Lattice parameter a and Fermi velocity of 10 crystals of the CsCl type, from PW91 calculations in GPAW 26.7.0.

| crystal | a (Å) | mean Fermi velocity (×10⁵ m/s) |
|---|---|---|
| TiCu | 3.0845 | 3.06 |
| IrSi | 3.0101 | 3.30 |
| TiNi | 3.0075 | 3.39 |
| TiPd | 3.1744 | 3.53 |
| CoGe | 2.9313 | 3.64 |
| TiPt | 3.1796 | 3.89 |
| AlIr | 3.0194 | 4.34 |
| PbTe | 3.9835 | 5.97 |
| GaTe | 3.6919 | 8.50 |
| MgAg | 3.3311 | 12.64 |

Crystals with a larger lattice parameter a mostly have a higher Fermi velocity. For TiCu the lattice parameter a is larger than for CoGe (3.0845 Å, 2.9313 Å), but the Fermi velocity is lower (3.06 ×10⁵ m/s, 3.64 ×10⁵ m/s). Lattice parameter a is largest for PbTe (3.9835 Å) and smallest for CoGe (2.9313 Å).